## Overview of Poisson's ratio, elastic constant C33, formation energy and volume per atom in crystals of space group P4_2/mnm

Below are the Poisson's ratio, elastic constant C33, formation energy and volume per atom of 9 crystals of space group P4_2/mnm. Every value was computed with PBEsol using the unnamed plane-wave code.

| crystal | Poisson's ratio | C33 (GPa) | formation energy (eV/atom) | volume per atom (Å³) |
|---|---|---|---|---|
| ZrO2 | 0.304 | 460.44 | -3.45 | 12.710 |
| LuCo4P2 | 0.286 | 382.88 | -0.85 | 11.838 |
| MgSb2O6 | 0.266 | 378.94 | -1.81 | 11.326 |
| NbNi4P2 | 0.320 | 346.71 | -0.73 | 11.451 |
| MgBi2O6 | 0.295 | 278.98 | -1.31 | 12.825 |
| LuPt4P2 | 0.385 | 254.73 | -0.79 | 15.789 |
| ZnO | 0.384 | 232.43 | -1.44 | 12.321 |
| LuPd4P2 | 0.416 | 191.09 | -0.84 | 15.391 |
| MgCu4P2 | 0.327 | 184.51 | -0.26 | 13.321 |

In this set, MgCu4P2 has the lowest elastic constant C33, at 184.51 GPa, and ZrO2 the highest elastic constant C33, at 460.44 GPa. Crystals with a higher Poisson's ratio mostly show a lower elastic constant C33, with some exceptions. One exception is ZrO2 against MgSb2O6: ZrO2 has the higher Poisson's ratio (0.304 against 0.266), yet its elastic constant C33 is higher, at 460.44 GPa compared with 378.94 GPa.